Listed below are the calculated work function and density of states near the Fermi level of 10 films that contain phosphorus. The calculations were done with revPBE in SIESTA 5.4.2. The geometries entering these calculations come from a prior relaxation with PBEsol.

| crystal | crystal structure | film | work function (eV) | DOS within 0.2 eV of the Fermi level (states/eV per atom) |
|---|---|---|---|---|
| CsMn2P2(101) | I4/mmm | 10.9 Å | 3.43 | 0.54 |
| Ta2AsP(11-20) | P-6m2 | 5.0 Å | 4.20 | 0.53 |
| Mn2CoNiP2(010) | P2_1/m | 6.8 Å | 4.25 | 0.68 |
| In5Bi2P3(100) | I-4m2 | 6.6 Å | 4.19 | 0.16 |
| CoWP(001) | Pnma | 13.4 Å | 3.92 | 0.67 |
| WP2(010) | Cmc2_1 | 11.1 Å | 4.72 | 0.35 |
| WP(11-20) | WC type | 11.2 Å | 4.37 | 0.54 |
| SrSnP(100) | P4/nmm | 8.6 Å | 2.90 | 0.32 |
| ZrVP(100) | Pnma | 9.8 Å | 4.14 | 0.69 |
| Ta2BP(11-20) | R-3m | 8.3 Å | 4.14 | 0.54 |

The density of states near the Fermi level does not follow the work function in any obvious way here.